With PBE in VASP, the formation energy and mean nearest-neighbour distance were calculated for 19 crystals that contain tungsten. The table collects the results. As with any set of calculations of this kind, it remains open whether every crystal can be made. Some are known only on paper.

```
crystal            formation energy (eV/atom)  mean nearest-neighbour distance (Å)
Zr2TiWSi4 (Pm)                        -0.6309                               2.5385
CrWSi4 (Cmmm)                         -0.3222                               2.5499
W2SiGe (Pmm2)                          0.0751                               2.5425
TaW4 (R-3m)                           -0.0747                               2.7616
ZrTi2WSi4 (Pmm2)                      -0.3567                               2.5800
WMo7N8 (P2/m)                         -0.3931                               2.1744
Ta3WO8 (Pmmm)                         -2.3807                               2.0219
TiTa2Nb2WN6 (P-6)                     -1.1013                               2.0759
NbW2CN2 (P3m1)                        -0.4362                               2.1892
TaWC (R3m)                            -0.2501                               2.1457
W5Si9Ge (Fmm2)                        -0.2849                               2.6131
Ta3WO8 (Cmmm)                         -2.3878                               2.0169
Ti2WSnS8 (C2/m)                       -0.8276                               2.4371
HfMnW (Imma)                          -0.1945                               2.7034
WMoB4 (P-6m2)                         -0.3876                               1.9412
WSiGe2O8 (Immm)                       -1.8178                               1.8757
Fe3W3Sn2 (P-6m2)                       0.2832                               2.6284
AlW6SiC4 (P-6m2)                       0.1327                               2.2342
VWAs2 (P-3m1)                         -0.1811                               2.5166
```

Of all entries, Fe3W3Sn2 has the highest formation energy (0.2832 eV/atom) and Ta3WO8 (Cmmm) the lowest (-2.3878 eV/atom). On the whole, mean nearest-neighbour distance follows formation energy: where the formation energy is higher, the mean nearest-neighbour distance tends to be larger. One exception is TaWC: its formation energy is higher than that of Zr2TiWSi4 (-0.2501 eV/atom against -0.6309 eV/atom), yet its mean nearest-neighbour distance is smaller, at 2.1457 Å against 2.5385 Å. A mean formation energy of -2.1954 eV/atom is found for the 3 crystals that contain oxygen, and one of -0.3094 eV/atom for all others.